Table of crystals of space group Pmn2_1 with their formation energy, maximum zone-centre phonon frequency without LO shift and volume per atom

The table lists the formation energy, maximum zone-centre phonon frequency without LO shift and volume per atom of 15 crystals of space group Pmn2_1, calculated with PBE in VASP.

| crystal | formation energy (eV/atom) | max. phonon at Γ, no LO shift (cm⁻¹) | volume per atom (Å³) |
|---|---|---|---|
| TiGeO4 | -2.327 | 775.7 | 10.2 |
| LiAgH2 | -0.127 | 1228.2 | 10.6 |
| YHO2 | -2.652 | 2935.4 | 11.7 |
| CoCuSi2 | -0.208 | 382.2 | 12.6 |
| InAlN2 | -0.585 | 703.8 | 13.1 |
| LiAgF2 | -1.943 | 494.3 | 13.5 |
| NiIrSi2 | -0.625 | 461.4 | 13.5 |
| HfWO5 | -2.652 | 950.3 | 14.5 |
| ScNbSi2 | -0.738 | 415.0 | 16.6 |
| Zr2SiPb | -0.394 | 323.4 | 21.5 |
| LiAgCl2 | -1.165 | 326.5 | 24.1 |
| Al2SeS | -0.736 | 458.2 | 25.4 |
| Cd2SeS | -0.624 | 261.6 | 27.9 |
| HgCdSe2 | -0.405 | 174.3 | 30.4 |
| MnCdTe2 | -0.271 | 184.5 | 34.1 |

Of all entries, YHO2 has the highest maximum zone-centre phonon frequency without LO shift, at 2935.4 cm⁻¹, and HgCdSe2 the lowest maximum zone-centre phonon frequency without LO shift, at 174.3 cm⁻¹. Crystals with a larger volume per atom mostly have a lower maximum zone-centre phonon frequency without LO shift. The tendency does not hold for HfWO5 and CoCuSi2. Although HfWO5 has a larger volume per atom (14.5 Å³ against 12.6 Å³), its maximum zone-centre phonon frequency without LO shift is higher than that of CoCuSi2 (950.3 cm⁻¹ against 382.2 cm⁻¹). On average, the maximum zone-centre phonon frequency without LO shift is 1553.8 cm⁻¹ for the 3 crystals that contain oxygen and 451.1 cm⁻¹ for the rest.